Calculated surface energy, maximum atomic spin moment, density of states near the Fermi level and work function for films with (111) faces

This table contains calculated values of the surface energy, maximum atomic spin moment, density of states near the Fermi level and work function for 7 films with (111) faces. The calculations were made with PBEsol in VASP.

| crystal | crystal structure | film | surface energy (J/m²) | max. spin moment of an atom (μB) | DOS within 0.2 eV of the Fermi level (states/eV per atom) | work function (eV) |
|---|---|---|---|---|---|---|
| Co3Mo(111) | Cu3Au type | 8.2 Å | 2.9 | 0.5 | 1.2 | 5.228 |
| TiCo3(111) | Cu3Au type | 10.2 Å | 2.6 | 1.3 | 1.2 | 4.936 |
| Ni3Cu(111) | Cu3Au type | 8.1 Å | 2.1 | 0.5 | 1.4 | 5.194 |
| AlFe3(111) | Cu3Au type | 10.4 Å | 2.4 | 2.3 | 1.0 | 4.900 |
| CoCu3(111) | Cu3Au type | 4.1 Å | 1.8 | 1.6 | 1.2 | 4.936 |
| AlNi3(111) | Cu3Au type | 4.1 Å | 2.2 | 0.3 | 1.2 | 4.946 |
| GdPt3(111) | Cu3Au type | 11.8 Å | 1.7 | 6.8 | 0.9 | 4.315 |

Among the crystals listed, the work function is largest for Co3Mo(111) at 5.228 eV and smallest for GdPt3(111) at 4.315 eV. Where the maximum atomic spin moment is larger, the work function is usually smaller. Co3Mo(111) does not follow this tendency. Compared with AlNi3(111), it has the larger maximum atomic spin moment (0.5 μB against 0.3 μB), but the larger work function (5.228 eV against 4.946 eV).